### Computed work function and density of states near the Fermi level of films with (010) faces

For 14 films with (010) faces, we calculated work function and density of states near the Fermi level with LDA as implemented in SIESTA, and the results are collected below. For the structures, we relied on a prior relaxation with PBEsol.

| crystal | crystal structure | film | work function (eV) | DOS within 0.2 eV of the Fermi level (states/eV per atom) |
|---|---|---|---|---|
| FeCo(010) | Cmme | 7.9 Å | 5.0 | 1.24 |
| Fe3CoNiPd(010) | Amm2 | 7.3 Å | 4.6 | 1.07 |
| W3Mo2(010) | Fmmm | 6.7 Å | 4.8 | 0.97 |
| MnCoP(010) | Pnma | 6.8 Å | 4.6 | 0.71 |
| TiAl2CoNi2(010) | Amm2 | 6.2 Å | 4.6 | 0.67 |
| TaCrN2(010) | Cm | 6.2 Å | 3.8 | 0.58 |
| TiPdSi2(010) | Pmc2_1 | 9.5 Å | 4.7 | 0.57 |
| HfPtGe2(010) | Pmn2_1 | 11.5 Å | 3.8 | 0.53 |
| PtIrSi2(010) | P2_1/m | 3.5 Å | 4.8 | 0.47 |
| Co3PdPt2O6(010) | C2/m | 12.7 Å | 4.8 | 0.46 |
| Pd2SiGe(010) | Pmc2_1 | 12.3 Å | 4.5 | 0.41 |
| TiVO4(010) | Cmmm | 13.0 Å | 5.5 | 0.40 |
| Ni2Pd3PtSi3(010) | Amm2 | 10.6 Å | 4.8 | 0.32 |
| CoPtSi2(010) | Pmc2_1 | 17.7 Å | 4.8 | 0.30 |

Of all entries, FeCo(010) has the highest density of states near the Fermi level, at 1.24 states/eV per atom, and CoPtSi2(010) the lowest, at 0.30 states/eV per atom. The work function and the density of states near the Fermi level appear to vary independently across this table.